Using VASP 6.6.1 at the PBEsol level, we calculated the defect formation energy, maximum shift of a host atom and outward shift of the neighbours of 13 point defects in crystals that contain arsenic. The results are tabulated below.

| crystal | crystal structure | defect | defect formation energy (eV) | max. shift of a host atom (Å) | mean outward shift of neighbours (Å) |
|---|---|---|---|---|---|
| BaPd2As2 | P4/mmm | Ba vacancy, cell of 29 atoms | 4.076 | 0.1 | −0.01 |
| B2SbAs | R3m | B vacancy (next to 1 As and 3 Sb), cell of 31 atoms | 0.497 | 0.1 | −0.07 |
| ZnCdAsCl | R3m | Cd-on-Zn antisite, cell of 28 atoms | 0.352 | 0.1 | 0.15 |
| Ga3Sb2As | I-4m2 | As-on-Sb antisite, cell of 30 atoms | −0.357 | 0.1 | −0.14 |
| AlIn4AsP4 | R3m | Al-on-In antisite (site 3 of 4), cell of 30 atoms | −0.620 | 0.2 | −0.14 |
| Fe4SbAs | P4mm | Fe vacancy (next to 4 As, 4 Fe and 1 Sb), cell of 23 atoms | −0.078 | 0.2 | −0.04 |
| Ga2SbAs | P-4m2 | As vacancy, cell of 31 atoms | 3.057 | 0.4 | −0.32 |
| AlAs | I-4m2 | As vacancy, −1% biaxial strain in the (001) plane, cell of 31 atoms | 2.866 | 0.4 | −0.31 |
| Al2Ga6AsP7 | P3m1 | Ga vacancy (site 5 of 6), cell of 47 atoms | 4.014 | 0.5 | −0.27 |
| Al6Sb5As | Pm | Sb vacancy (site 2 of 5), cell of 23 atoms | 3.319 | 0.5 | −0.23 |
| AlGa2Sb2As | P3m1 | Sb vacancy (next to 3 Al and 1 Ga), cell of 23 atoms | 2.902 | 0.8 | −0.25 |
| In2SbAs | R3m | In vacancy (next to 3 As and 1 Sb), cell of 31 atoms | 2.661 | 0.9 | −0.38 |
| Al2Ga3Sb3As2 | Imm2 | As vacancy, cell of 29 atoms | 2.806 | 0.9 | −0.26 |

Of the crystals listed, the Cd-on-Zn antisite in ZnCdAsCl has the largest outward shift of the neighbours (0.15 Å) and the In vacancy in In2SbAs the smallest (−0.38 Å). There is a broad tendency for a larger maximum shift of a host atom to go with a smaller outward shift of the neighbours.

Compare the Sb vacancy in AlGa2Sb2As with the As vacancy in Ga2SbAs: the former has the larger maximum shift of a host atom, at 0.8 Å against 0.4 Å, but its outward shift of the neighbours of −0.25 Å is larger than the −0.32 Å of the As vacancy in Ga2SbAs. A second departure from the trend is found for the Fe vacancy in Fe4SbAs and the As-on-Sb antisite in Ga3Sb2As. Although the maximum shift of a host atom of the Fe vacancy in Fe4SbAs is larger (0.2 Å compared with 0.1 Å), its outward shift of the neighbours is larger, at −0.04 Å against −0.14 Å for the As-on-Sb antisite in Ga3Sb2As.

The defects are neutral, and their energies are for atoms exchanged with the pure elements.